## Young's modulus, density and Debye temperature in crystals of space group Pmmm that contain silver

For 17 crystals of space group Pmmm that contain silver I computed the Young's modulus, density and Debye temperature using PET-OMat-S as implemented in UPET. The values are collected below. The mean atomic mass is determined by the formula and is not a computed result.

| crystal | Young's modulus (GPa) | mean atomic mass (u) | density (g/cm³) | elastic Debye temperature (K) |
|---|---|---|---|---|
| CoAgPdPt | 146.43 | 117.08 | 12.914 | 278.91 |
| TaCoAgRu | 265.70 | 112.21 | 12.726 | 387.22 |
| CoCuAgPt | 99.80 | 106.36 | 12.437 | 236.42 |
| InCuAgPt | 94.85 | 120.33 | 12.088 | 222.85 |
| AlAgPtRh | 134.54 | 108.21 | 11.841 | 276.01 |
| CuAgAuSn | 43.30 | 121.77 | 11.313 | 150.10 |
| AlNiAgPt | 164.27 | 97.16 | 11.262 | 321.98 |
| NiAg2Pd | 103.55 | 95.21 | 10.305 | 259.01 |
| CuAgPdSn | 83.67 | 99.14 | 9.863 | 231.00 |
| CoCuAgSn | 94.61 | 87.26 | 9.483 | 258.48 |
| NiCuAgSn | 93.52 | 87.20 | 9.425 | 257.41 |
| GaNi2Cu2Ag3 | 106.19 | 79.73 | 9.412 | 282.95 |
| Co3Ag | 157.94 | 71.17 | 9.280 | 362.88 |
| Fe2CoAg | 114.85 | 69.62 | 8.715 | 314.14 |
| TiAlCoAg | 124.14 | 60.41 | 6.797 | 355.40 |
| Al4NiCu2Ag | 91.48 | 50.20 | 6.056 | 328.84 |
| Mn2Al4NiAg | 144.23 | 48.05 | 5.832 | 427.61 |

TaCoAgRu has the highest Young's modulus in the table, 265.70 GPa, and CuAgAuSn the lowest, 43.30 GPa. As a rule, a higher Debye temperature goes with a higher Young's modulus in this table.

Al4NiCu2Ag does not fit this: its Debye temperature is higher than that of AlAgPtRh (328.84 K against 276.01 K), yet its Young's modulus is lower (91.48 GPa against 134.54 GPa). A further exception appears when I compare TiAlCoAg with CoAgPdPt. TiAlCoAg has the higher Debye temperature of the two, 355.40 K against 278.91 K, yet the Young's modulus of TiAlCoAg is lower, with 124.14 GPa against 146.43 GPa for CoAgPdPt. For the 8 entries that contain copper, the mean Young's modulus comes to 88.43 GPa, compared with 150.63 GPa for all others.